The table covers 7 point defects in crystals that contain nitrogen. Its columns give the outward shift of the neighbours, defect formation energy, maximum shift of a host atom and density of states near the Fermi level, as calculated with PBEsol in the unnamed code.

```
crystal     crystal structure                                               defect  mean outward shift of neighbours (Å)  defect formation energy (eV)  max. shift of a host atom (Å)  DOS within 0.4 eV of the Fermi level (states/eV per atom)
Hf3TiN4                  C2/m           Hf vacancy (site 3 of 4), cell of 47 atoms                                   0.0                          2.95                           0.13                                                       0.32
Hf2Ti2C3N                R-3m                          N vacancy, cell of 31 atoms                                   0.1                          2.77                           0.09                                                       0.25
HfN                 NiAs type                         Hf vacancy, cell of 35 atoms                                   0.1                          0.17                           0.10                                                       0.25
NbMoN2                  P-6m2                          N vacancy, cell of 35 atoms                                   0.0                          2.09                           0.08                                                       0.37
Ga2In2AsN3                R3m  N vacancy (next to 1 Ga and 3 In), cell of 31 atoms                                  -0.1                          1.75                           0.11                                                       0.14
ZrHfN2                  P-6m2                         Zr vacancy, cell of 47 atoms                                   0.1                          4.39                           0.07                                                       0.26
Ta2CN                  Cmc2_1                         Ta vacancy, cell of 31 atoms                                   0.1                          4.47                           0.19                                                       0.46
```

Crystals with a higher defect formation energy mostly have a higher density of states near the Fermi level as well. Compare the Zr vacancy in ZrHfN2 and the N vacancy in NbMoN2. The defect formation energy is 4.39 eV for the Zr vacancy in ZrHfN2 and 2.09 eV for the N vacancy in NbMoN2. The density of states near the Fermi level is 0.26 states/eV per atom for the Zr vacancy in ZrHfN2 and 0.37 states/eV per atom for the N vacancy in NbMoN2. So the Zr vacancy in ZrHfN2 has the higher defect formation energy but the lower density of states near the Fermi level.

The defects are neutral. Their energies are for atoms exchanged with the pure elements.